# Work function and density of states near the Fermi level in a set of films with (11-20) faces that contain nitrogen

Calculations with optB86b-vdW, performed in VASP 6.6.1, provide the work function and density of states near the Fermi level of the 8 films with (11-20) faces that contain nitrogen tabulated below. The geometries were not optimized with the present method. They had been relaxed with PBEsol in advance.

```
crystal          crystal structure                    film  work function (eV)  DOS within 0.2 eV of the Fermi level (states/eV per atom)
TiTaCN(11-20)                  R3m                   9.2 Å                3.84                                                      0.359
Ba2N(11-20)                   R-3m                   9.8 Å                2.39                                                      0.442
WN(11-20)                  WC type                  10.0 Å                4.69                                                      0.451
Nb3V2N5(11-20)                   –   7 Å, V at the surface                4.31                                                      0.469
NbN(11-20)                       –  7 Å, Nb at the surface                4.29                                                      0.550
Ta2Nb3N5(11-20)                  –  7 Å, Ta at the surface                4.68                                                      0.550
TaN(11-20)                 WC type                   5.9 Å                4.59                                                      0.564
Nb3Mo2N5(11-20)                  –  7 Å, Mo at the surface                4.76                                                      0.589
```

As a rule, though not without exceptions, a higher density of states near the Fermi level is accompanied by a larger work function. The trend does not hold for all pairs. The density of states near the Fermi level of NbN(11-20) is higher than that of WN(11-20) (0.550 states/eV per atom against 0.451 states/eV per atom), but its work function is smaller (4.29 eV against 4.69 eV). Taken as a group, the 4 crystals that contain niobium have a mean density of states near the Fermi level of 0.539 states/eV per atom, against 0.454 states/eV per atom for the rest of the table. Among the entries, Nb3Mo2N5(11-20) has the highest density of states near the Fermi level, at 0.589 states/eV per atom, and TiTaCN(11-20) has the lowest density of states near the Fermi level, at 0.359 states/eV per atom.